Crystals that contain sulfur: calculated density, minimum direct gap and volume per atom

The density, minimum direct gap and volume per atom of 10 crystals that contain sulfur have been calculated with PW91, using SIESTA. The results are collected in the following table. The values of mean atomic mass were obtained from the formula, not from the calculations.

| crystal | density (g/cm³) | minimum direct gap (eV) | volume per atom (Å³) | mean atomic mass (u) |
|---|---|---|---|---|
| Pb8Se5S3 (C2/m) | 7.605 | 0.553 | 29.32 | 134.29 |
| Cd8SeS7 (P3m1) | 4.793 | 0.761 | 26.04 | 75.17 |
| MgCd3Se2S2 (Cm) | 4.448 | 1.060 | 27.23 | 72.95 |
| FeS2 (Pnnm) | 4.816 | 1.131 | 13.79 | 39.99 |
| NaNbS2 (P6_3/mmc) | 4.089 | 1.370 | 18.27 | 45.00 |
| Cs2S3 (Cmc2_1) | 3.351 | 1.378 | 35.87 | 72.40 |
| Zn8SeS7 (P3m1) | 4.208 | 1.627 | 20.38 | 51.65 |
| ZnS2 (Pa-3) | 3.949 | 1.745 | 18.15 | 43.17 |
| ZnS (wurtzite) | 4.042 | 2.340 | 20.02 | 48.72 |
| MgS (P6_3mc) | 1.976 | 3.308 | 23.68 | 28.18 |

The smallest minimum direct gap was calculated for Pb8Se5S3 and the largest for MgS, with values of 0.553 eV and 3.308 eV respectively. A tendency is seen for the minimum direct gap to fall as the density rises: a higher density mostly goes with a smaller minimum direct gap. This tendency is not followed by ZnS and Cs2S3. Although ZnS has the higher density (4.042 g/cm³, compared with 3.351 g/cm³ for Cs2S3), its minimum direct gap of 2.340 eV is larger than the 1.378 eV of Cs2S3. The mean minimum direct gap is 1.000 eV for the 4 crystals that contain selenium and 1.879 eV for all others.

With PW91, volumes are usually slightly overestimated compared with measurement, and densities are therefore slightly too low.